Below are the band gap and volume per atom of 10 crystals that contain magnesium, all calculated with PBE in Quantum ESPRESSO.

```
crystal    structure  band gap (eV)  volume per atom (Å³)
MgAu3       P6_3/mmc           0.00                 17.75
MgCuO2            Cm           0.00                 12.05
MgO2        fluorite           0.00                 10.20
MgPbSeS       P4/mmm           0.00                 24.79
MgSc       CsCl type           0.00                 23.29
Mg3InB         Pm-3m           0.00                 20.07
MgCu2    cubic Laves           0.00                 14.49
MgCuPCl       P4/mmm           0.00                 17.75
Mg2Sn       P6_3/mmc           0.00                 23.13
MgTiCu2       P4/mmm           0.00                 15.19
```

No clear link shows up between the band gap and the volume per atom in this set.